We calculated the gap between filled and empty levels, change in volume per atom, substitution energy and distance to the site's neighbours of 7 point defects in crystals that contain iodine with rev-vdW-DF2, using VASP. The table collects the results.

| crystal | crystal structure | defect | gap between filled and empty levels (eV) | change in volume (%) | substitution energy (eV) | mean distance to neighbours (Å) |
|---|---|---|---|---|---|---|
| InI | Cmcm | S-doped, cell of 24 atoms | 0.000 | −5.025 | 1.18 | 2.8754 |
| SbI3 | R-3 | Zn-doped, cell of 32 atoms | 0.000 | −2.791 | 0.47 | 2.8695 |
| BiSI | Pnma | Cl-doped, cell of 24 atoms | 1.607 | −1.647 | −0.39 | 2.9108 |
| BiI | C2/m | As-doped, cell of 24 atoms | 0.605 | −1.411 | 0.12 | 2.8105 |
| SbSI | Pnma | Te-doped, cell of 24 atoms | 0.036 | −0.835 | 1.75 | 3.0221 |
| BiSeI | Pnma | Te-doped, cell of 24 atoms | 0.141 | −0.823 | 1.83 | 3.1474 |
| SbSeI | P2_1/c | Br-doped, cell of 36 atoms | 1.234 | −0.673 | −0.22 | 2.9969 |

Crystals with a higher substitution energy mostly have a smaller gap between filled and empty levels. Te-doped BiSeI and Zn-doped SbI3 go against this. Te-doped BiSeI has the higher substitution energy, 1.83 eV to 0.47 eV, while its gap between filled and empty levels of 0.141 eV is larger than the 0.000 eV of Zn-doped SbI3.

The energies are for neutral defects, and the reference for added or removed atoms is the pure elements.